Calculated elastic constant C13, elastic constant C11 and minimum optical phonon frequency for crystals of space group I-4

Each row is one of 13 crystals of space group I-4. The columns hold the elastic constant C13, elastic constant C11 and minimum optical phonon frequency. We calculated them in UPET with PET-MAD-S 1.6.

```
crystal     C13 (GPa)  C11 (GPa)  min. optical phonon at Γ (cm⁻¹)
K2HgSiSe4        18.9      43.05                             23.4
Cd4HgTe5         34.2      47.30                             25.5
Li2CdSiSe4       30.5      49.17                             60.3
MgCu2PbTe4       37.2      53.24                             47.8
AlGaAg2Te4       38.3      61.24                             34.7
Cu2GePbSe4       48.4      62.45                             24.1
YInAg2H8         42.3      64.11                             37.5
AlGaAg2Se4       45.9      72.53                             32.9
LiAl2AgS4        46.9      74.52                             67.0
AlGaAg2S4        53.8      84.33                             42.5
TlCuSn2P4        55.2      94.47                             67.8
TaZn2BAs4        65.5      99.64                             71.6
Ti2VAlO8        104.4     431.36                            101.9
```

The elastic constant C13 spans a range from 18.9 GPa for K2HgSiSe4 to 104.4 GPa for Ti2VAlO8. Compare the elastic constant C13 with the elastic constant C11. On the whole, a higher elastic constant C13 comes with a higher elastic constant C11. The tendency does not always hold. For Cu2GePbSe4 the elastic constant C13 is 48.4 GPa, for AlGaAg2Se4 it is 45.9 GPa. The elastic constant C11 of Cu2GePbSe4 is 62.45 GPa, which is lower than the 72.53 GPa of AlGaAg2Se4.